## Calculated values of mean nearest-neighbour distance and effective hole mass for crystals of space group R-3m

For 9 crystals of space group R-3m I calculated the mean nearest-neighbour distance and effective hole mass with PBEsol, running the calculations in Quantum ESPRESSO. The results are in the table that follows. The column for mean atomic mass needs no calculation. It follows from the formula of each crystal.

\begin{tabular}{lrrr}
\hline
crystal & mean nearest-neighbour distance (Å) & mean atomic mass (u) & hole mass (mₑ) \\
\hline
HfSiO4 & 1.9506 & 45 & 0.930 \\
AuIrSe2 & 2.4283 & 137 & 0.662 \\
CaP2C & 1.9628 & 29 & 0.208 \\
Ge3Sn3N8 & 1.9770 & 49 & 0.685 \\
ScAl2GaN4 & 2.0824 & 28 & 0.703 \\
CrAuS2 & 2.3092 & 78 & 0.410 \\
Na4HgP2 & 2.6838 & 51 & 0.728 \\
GaInN2 & 2.1866 & 53 & 0.592 \\
B6P & 1.7618 & 14 & 0.719 \\
\hline
\end{tabular}

The mean nearest-neighbour distance ranges from 1.7618 Å for B6P to 2.6838 Å for Na4HgP2. A larger mean nearest-neighbour distance usually goes with a higher mean atomic mass here.

The tendency does not hold for ScAl2GaN4 and HfSiO4. The mean nearest-neighbour distance of ScAl2GaN4 is 2.0824 Å and that of HfSiO4 is 1.9506 Å, but the mean atomic mass of ScAl2GaN4, 28 u, is lower than the 45 u of HfSiO4. The tendency is likewise broken by Na4HgP2 and CrAuS2: the mean nearest-neighbour distance is larger for Na4HgP2 (2.6838 Å) than for CrAuS2 (2.3092 Å), but the mean atomic mass is lower for Na4HgP2 (51 u) than for CrAuS2 (78 u).